A computational survey of net spin moments per atom in crystals that contain oxygen

For 12 crystals that contain oxygen, the net spin moments per atom were determined by calculation. The method was PBEsol+U and the code was VASP. All structures had been optimised with r2SCAN before the present calculations. The mean atomic mass requires no calculation, as it is fixed by the chemical formula.

```
crystal     structure  mean atomic mass (u)  net moment per atom (μB)
V2O3             R-3c                    30                      0.80
MnGeO3            R-3                    35                      0.00
AlNi2Cu3O6       C2/m                    36                      0.17
Na2CoSnO4        C2/m                    36                      0.38
TiCo2SnO6          R3                    38                      0.60
NiCuO2           R-3m                    39                      0.25
Sr2Mn2O5         Pbam                    41                      0.89
La2TiVO6        Fm-3m                    47                      0.30
LaVO3            R-3c                    48                      0.40
La2MnGaO6         R-3                    50                      0.40
NiWO4            P2/c                    51                      0.33
AlRuBi2O6        R-3m                    64                      0.10
```

Comparison of the mean atomic mass with the net spin moment per atom reveals no consistent trend across these crystals. Sr2Mn2O5 shows the largest net spin moment per atom of the set (0.89 μB). At the other end lies MnGeO3, with 0.00 μB. It should be borne in mind that such calculations cannot show whether every crystal considered here can be made, and some are purely hypothetical.